### Exercise: maximum shift of a host atom and outward shift of the neighbours for point defects in crystals that contain arsenic

We look at 14 point defects in crystals that contain arsenic. The table gives their maximum shift of a host atom and outward shift of the neighbours. The values were calculated in tblite with GFN1-xTB.

```
crystal	crystal structure	defect	max. shift of a host atom (Å)	mean outward shift of neighbours (Å)
Ga3InAs4	P-43m	As vacancy, cell of 31 atoms	1.133	-0.4
InAs	zinc blende	In vacancy, cell of 31 atoms	0.974	-1.0
In5As2P3	Cm	P vacancy (site 1 of 3), cell of 29 atoms	0.959	-0.4
Al5Ga2As7	C2	As vacancy (site 2 of 4), cell of 27 atoms	0.909	-0.5
AlGa2As3	I-4m2	As vacancy (next to 4 Ga), +1% biaxial strain in the (001) plane, cell of 29 atoms	0.745	-0.2
GaAlAs2	Cm	As vacancy (site 6 of 8), cell of 31 atoms	0.744	-0.4
GaAs	I-4m2	As vacancy, −3% biaxial strain in the (001) plane, cell of 31 atoms	0.623	-0.5
AlIn4AsP4	R3m	P-on-In antisite (site 4 of 4), cell of 30 atoms	0.491	-0.2
Al2Ga4As3P3	P1	P-on-Ga antisite (site 2 of 4), cell of 36 atoms	0.264	0.0
Al3Ga3As4P2	P3m1	Ga vacancy (site 2 of 3), cell of 35 atoms	0.249	-0.2
Al2AsP	P3m1	P-on-Al antisite (site 3 of 6), cell of 48 atoms	0.176	0.1
Al3Ga2As2P3	R3m	Al-on-Ga antisite (next to 3 As and 1 P), cell of 30 atoms	0.065	-0.1
Al5As4P	R3m	P-on-As antisite (site 3 of 4), cell of 40 atoms	0.056	-0.1
In2AsP	R3m	P-on-As antisite, cell of 28 atoms	0.047	0.0
```

The maximum shift of a host atom ranges from 0.047 Å for the P-on-As antisite in In2AsP to 1.133 Å for the As vacancy in Ga3InAs4. Sort the crystals by maximum shift of a host atom. The outward shift of the neighbours then mostly falls. So a larger maximum shift of a host atom tends to mean a smaller outward shift of the neighbours. Not every pair follows the trend. Take the As vacancy in Ga3InAs4 and the As vacancy in Al5Ga2As7, with a maximum shift of a host atom of 1.133 Å and 0.909 Å. The outward shift of the neighbours values are -0.4 Å and -0.5 Å. So the outward shift of the neighbours of the As vacancy in Ga3InAs4 is larger, against the trend. 8 crystals in the table contain phosphorus. Their mean maximum shift of a host atom is 0.288 Å. The other crystals have a mean maximum shift of a host atom of 0.855 Å. Compare the In vacancy in InAs with the P vacancy in In5As2P3. The maximum shift of a host atom is almost equal, 0.974 Å and 0.959 Å. But the outward shift of the neighbours is -1.0 Å for the In vacancy in InAs and -0.4 Å for the P vacancy in In5As2P3.